### Band gaps across crystals of space group Cmcm that contain lithium

The table lists band gaps for 11 crystals of space group Cmcm that contain lithium, calculated at the PBEsol level with Quantum ESPRESSO. Mean atomic masses derive from the chemical formulas, not from the calculations.

| crystal | band gap (eV) | mean atomic mass (u) |
|---|---|---|
| Li | 0.0 | 6.9 |
| LiVFeO4 | 0.0 | 25.4 |
| Na2LiTe3 | 0.0 | 72.6 |
| LiVMnO4 | 0.4 | 25.3 |
| LiCuO | 0.8 | 28.8 |
| NaLiO2 | 2.0 | 15.5 |
| Li2TeO4 | 2.1 | 29.4 |
| Li4GeO4 | 4.2 | 18.3 |
| Li4TiO4 | 4.7 | 15.5 |
| CsLi2Cl3 | 5.5 | 42.2 |
| LiH2ClO | 5.5 | 12.1 |

Across the table, the band gap gives little indication of the mean atomic mass.